## Effective hole mass and transverse speed of sound of crystals that contain oxygen

I calculated the effective hole mass and transverse speed of sound of 8 crystals that contain oxygen with PBE in VASP, and the results are in the table below.

```
crystal,structure,hole mass (mₑ),transverse speed of sound (km/s)
Sr4Sb2O,I4/mmm,0.3,2.439
HfTiPb2O6,Fm-3m,0.5,2.742
HfSiN2O,P2_1,2.9,2.854
ScAlBi2O6,P-6m2,1.5,2.568
Zr3GeO8,Pmmm,2.2,4.146
Zr3GeO8,P2/m,2.0,4.202
Yb4S3O,Pm-3m,0.6,2.483
GaInO3,P6_3/mmc,1.6,3.361
```

The smallest effective hole mass belongs to Sr4Sb2O, at 0.3 mₑ. The largest belongs to HfSiN2O, at 2.9 mₑ. There is a general tendency for the transverse speed of sound and the effective hole mass to rise together, though not in every case. This does not hold for Zr3GeO8 (P2/m) and HfSiN2O. Although Zr3GeO8 (P2/m) has a higher transverse speed of sound, 4.202 km/s against 2.854 km/s, its effective hole mass of 2.0 mₑ is smaller than the 2.9 mₑ of HfSiN2O.